**Density of states near the Fermi level and Fermi velocity across crystals of the Cu3Au type**

For 11 crystals of the Cu3Au type, the density of states near the Fermi level and Fermi velocity given below were calculated at the LDA level using FLEUR MaX-R8.1. The structures used here are those obtained from an earlier relaxation with PBE. The mean atomic mass requires no calculation beyond the formula and is given for reference.

```
crystal  DOS within 0.2 eV of the Fermi level (states/eV per atom)  mean atomic mass (u)  mean Fermi velocity (×10⁵ m/s)
AlCu3                                                        0.303                  54.4                          10.529
FeCo3                                                        1.306                  58.2                           2.822
Ti3Sn                                                        1.456                  65.6                           1.862
LiPd3                                                        0.966                  81.5                           3.101
TaRu3                                                        1.154                 121.0                           4.685
TaRh3                                                        0.561                 122.4                           5.113
AlPt3                                                        0.694                 153.1                           3.762
FePt3                                                        1.262                 160.3                           2.884
NiPt3                                                        1.724                 161.0                           2.759
ZnPt3                                                        0.968                 162.7                           3.830
TaIr3                                                        0.386                 189.4                           5.871
```

As a rule, though not without exception, the crystals with a higher Fermi velocity show a lower density of states near the Fermi level. The tendency does not hold for TaRu3 compared with LiPd3. Although the Fermi velocity of TaRu3 is higher, 4.685 ×10⁵ m/s as opposed to 3.101 ×10⁵ m/s, its density of states near the Fermi level of 1.154 states/eV per atom is higher than the 0.966 states/eV per atom of LiPd3. Of all entries, the density of states near the Fermi level is highest for NiPt3, at 1.724 states/eV per atom, and lowest for AlCu3, at 0.303 states/eV per atom.